## Density and mean nearest-neighbour distance of crystals of space group P3m1 from calculation

For 6 crystals of space group P3m1, the density and mean nearest-neighbour distance were calculated with PBEsol using VASP and are given below. The column with the mean atomic mass follows from the formula alone.

| crystal | mean atomic mass (u) | density (g/cm³) | mean nearest-neighbour distance (Å) |
|---|---|---|---|
| Pt7Si2Ge2 | 142 | 14.770 | 2.449 |
| TiTa2Co8W | 89 | 12.375 | 2.446 |
| AuPd2Sn2 | 129 | 11.214 | 2.688 |
| Cd2Sn2TeS3 | 86 | 4.918 | 2.657 |
| RbKGeF6 | 35 | 3.826 | 2.060 |
| ZnSiP2 | 39 | 3.420 | 2.250 |

The mean nearest-neighbour distance and the mean atomic mass tend to rise together: a larger mean nearest-neighbour distance usually comes with a higher mean atomic mass. AuPd2Sn2 and Pt7Si2Ge2 run against this tendency. The mean nearest-neighbour distance is 2.688 Å for AuPd2Sn2 and 2.449 Å for Pt7Si2Ge2, but the mean atomic mass of AuPd2Sn2, 129 u, is lower than that of Pt7Si2Ge2, 142 u. With nearly equal mean nearest-neighbour distance, 2.449 Å for Pt7Si2Ge2 and 2.446 Å for TiTa2Co8W, the two crystals still differ clearly in mean atomic mass, 142 u compared with 89 u. The mean nearest-neighbour distance ranges from 2.060 Å for RbKGeF6 to 2.688 Å for AuPd2Sn2.